The table lists the mean nearest-neighbour distance, ionisation energy and electron affinity of 11 films with (110) faces, calculated with PBEsol in CP2K 2026.2.

\begin{tabular}{lrrrrr}
\hline
crystal & crystal structure & film & mean nearest-neighbour distance (Å) & ionisation energy (eV) & electron affinity (eV) \\
\hline
CsKCl2(110) & – & 9 Å, Cs at the surface & 3.1059 & 4.70 & 0.71 \\
PbS(110) & rock salt & 8.5 Å & 2.7556 & 4.50 & 3.30 \\
InP(110) & zinc blende & 8.4 Å & 2.5372 & 5.36 & 4.11 \\
SrF2(110) & fluorite & 12.2 Å & 2.4638 & 6.53 & 0.75 \\
GeS2(110) & I-42d & 7.9 Å & 2.1707 & 6.29 & 4.38 \\
NbN(110) & I4\_1md & 6.1 Å & 2.1317 & 2.93 & 2.83 \\
BAs(110) & – & 12 Å, As at the surface & 2.0496 & 4.94 & 4.85 \\
Sr2InPO6(110) & Fm-3m & 10.9 Å & 1.9483 & 5.41 & 5.34 \\
NbNO(110) & I4\_1md & 8.4 Å & 1.8870 & 6.62 & 4.77 \\
ZnO(110) & P4\_2/mnm & 5.9 Å & 1.8841 & 6.58 & 5.03 \\
YAsO4(110) & I4\_1/amd & 10.0 Å & 1.8150 & 7.66 & 4.47 \\
\hline
\end{tabular}

Crystals with a larger mean nearest-neighbour distance tend to have a lower ionisation energy. One departure from this trend concerns InP(110) and NbN(110). Although the mean nearest-neighbour distance of InP(110) is larger (2.5372 Å versus 2.1317 Å), its ionisation energy is higher (5.36 eV versus 2.93 eV). GeS2(110) and NbN(110) are almost alike in mean nearest-neighbour distance, at 2.1707 Å and 2.1317 Å, while their values of ionisation energy, 6.29 eV and 2.93 eV, are well apart. Among these crystals, the ionisation energy is highest for YAsO4(110) (7.66 eV) and lowest for NbN(110) (2.93 eV).